Computed change in volume per atom and distance to the site's neighbours for phosphorus-doped crystals

Listed below are the change in volume per atom and distance to the site's neighbours of 15 phosphorus-doped crystals. All values are calculated, with MACE-MPA-0+D3(BJ) as the method and MACE as the program.

| crystal | crystal structure | defect | change in volume (%) | mean distance to neighbours (Å) |
|---|---|---|---|---|
| ZrS2 | CdI2 type | P-doped, cell of 27 atoms | −0.81 | 2.57 |
| As2Se3 | C2/m | P-doped, cell of 30 atoms | −0.95 | 2.43 |
| ZrTiSeS3 | P3m1 | P-doped, cell of 24 atoms | −0.55 | 2.40 |
| RbLaTiO4 | I4mm | P-doped, cell of 35 atoms | 1.01 | 2.41 |
| Ga2InCuO4 | P-6m2 | P-doped, cell of 32 atoms | 3.40 | 2.17 |
| Bi2Te3 | R-3m | P-doped, cell of 35 atoms | −1.22 | 2.76 |
| Cu2ZnSnS4 | I-4 | P-doped, cell of 32 atoms | 0.20 | 2.41 |
| ZrHf3Se8 | P2/m | P-doped, cell of 24 atoms | −0.86 | 2.53 |
| Sn3Se2S4 | P-3m1 | P-doped, cell of 36 atoms | −0.58 | 2.55 |
| HgO | Pnma | P-doped, cell of 32 atoms | 0.51 | 2.35 |
| Mo2TeSe2S | P3m1 | P-doped, cell of 36 atoms | −1.62 | 2.42 |
| ZrSe2 | CdI2 type | P-doped, cell of 27 atoms | −0.51 | 2.54 |
| Ga4Te3S | P3m1 | P-doped, cell of 32 atoms | 0.03 | 2.41 |
| Mg2Si | antifluorite | P-doped, cell of 24 atoms | −1.27 | 2.72 |
| WMoS4 | P-6m2 | P-doped, cell of 24 atoms | −0.47 | 2.41 |

- Crystals with a larger change in volume per atom tend to have a smaller distance to the site's neighbours, although the relation is not strict.
- This does not hold for P-doped ZrS2 and P-doped Mo2TeSe2S. The change in volume per atom is −0.81 % for P-doped ZrS2 and −1.62 % for P-doped Mo2TeSe2S, while the distance to the site's neighbours is 2.57 Å and 2.42 Å, so the distance to the site's neighbours of P-doped ZrS2 is larger.
- The change in volume per atom ranges from −1.62 % for P-doped Mo2TeSe2S to 3.40 % for P-doped Ga2InCuO4.
- A distinction can be drawn between the 3 crystals that contain oxygen, with a mean change in volume per atom of 1.64 %, and the rest, with −0.72 %.